Calculations with optB88-vdW in CP2K gave the density, mean nearest-neighbour distance and minimum direct gap of the 9 crystals of space group Pm-3m listed here. Mean atomic masses were taken from the formulas and did not come from the calculations.

```
crystal  mean atomic mass (u)  density (g/cm³)  mean nearest-neighbour distance (Å)  minimum direct gap (eV)
Ba4Te3S                   121            4.830                                 3.46                     1.65
Sr3CdO4                    55            5.543                                 2.54                     0.61
Ba3GeS4                    77            4.076                                 3.15                     1.45
BaSr3O4                    58            5.189                                 2.65                     2.55
Ca4Te3S                    72            3.970                                 3.11                     1.75
Sr4Te3S                    96            4.538                                 3.27                     2.04
Ba3SnS4                    82            4.273                                 3.18                     1.20
Sr3MgO4                    44            4.583                                 2.51                     2.04
Ba3PbS4                    93            4.801                                 3.19                     1.82
```

The largest mean nearest-neighbour distance was found for Ba4Te3S, at 3.46 Å. The smallest mean nearest-neighbour distance belonged to Sr3MgO4, at 2.51 Å. Sorted by mean atomic mass, the crystals appeared in exactly the same order as when sorted by mean nearest-neighbour distance, without exception. For Ba3GeS4 3.15 Å, Ba3SnS4 3.18 Å, Ba3PbS4 3.19 Å, in which one element moved down its group, the mean nearest-neighbour distance went up at every step.